Using VASP at the revTPSS level, the density, lattice parameter a and density of states near the Fermi level were obtained for 12 crystals of the WC type. They are listed below. The mean atomic mass column is obtained from the formula, not from the calculations.

| crystal | density (g/cm³) | a (Å) | DOS within 0.2 eV of the Fermi level (states/eV per atom) | mean atomic mass (u) |
|---|---|---|---|---|
| CoPd | 10.713 | 2.649 | 0.95 | 83 |
| LiIr | 12.541 | 2.641 | 0.63 | 100 |
| CdPb | 10.125 | 3.376 | 0.45 | 160 |
| HgPb | 12.695 | 3.417 | 0.40 | 204 |
| ZnPb | 9.935 | 3.445 | 0.39 | 136 |
| MoP | 7.405 | 3.208 | 0.38 | 63 |
| WP | 12.462 | 3.209 | 0.37 | 107 |
| GaN | 6.953 | 2.943 | 0.24 | 42 |
| TaAs | 12.450 | 3.368 | 0.14 | 128 |
| NbN | 8.194 | 2.948 | 0.10 | 53 |
| HfS | 10.388 | 3.360 | 0.07 | 105 |
| TaN | 15.008 | 2.935 | 0.03 | 97 |

Crystals with a larger lattice parameter a mostly have a higher mean atomic mass as well. The tendency does not hold for NbN and LiIr. Although NbN has the larger lattice parameter a of the two (2.948 Å, 2.641 Å), its mean atomic mass of 53 u is lower than the 100 u of LiIr.